## Table of density and mean nearest-neighbour distance for crystals of space group C2

This table covers 13 crystals of space group C2. Listed are density and mean nearest-neighbour distance, calculated at the PET-MAD-S 1.6 level with UPET. Mean atomic mass comes directly from the chemical formula, not from the calculations.

| crystal | density (g/cm³) | mean nearest-neighbour distance (Å) | mean atomic mass (u) |
|---|---|---|---|
| Mg2Cd2Te3Se | 4.7 | 2.69 | 92 |
| SiGeO4 | 3.0 | 1.64 | 27 |
| In6SbAsP4 | 5.1 | 2.59 | 84 |
| Zr2Hf3Ti2Si5 | 7.4 | 2.70 | 80 |
| Ga3In2N5 | 6.5 | 1.99 | 51 |
| MgHfSi2O7 | 4.9 | 1.70 | 34 |
| Al5As2P3 | 2.9 | 2.39 | 38 |
| Al2Ga2P3N | 3.6 | 2.11 | 38 |
| In2Cu2SeS3 | 5.0 | 2.36 | 66 |
| Ta4RuOs3 | 18.1 | 2.70 | 174 |
| In2AsP | 5.2 | 2.58 | 84 |
| Al2In2Se3S3 | 4.8 | 2.48 | 62 |
| Sc3Ga2InN6 | 6.0 | 2.18 | 39 |

Crystals with a higher mean atomic mass mostly have a larger mean nearest-neighbour distance as well. Ga3In2N5 and Al5As2P3 do not fit this pattern. Mean atomic mass is higher for Ga3In2N5 (51 u against 38 u), while its mean nearest-neighbour distance is smaller (1.99 Å against 2.39 Å).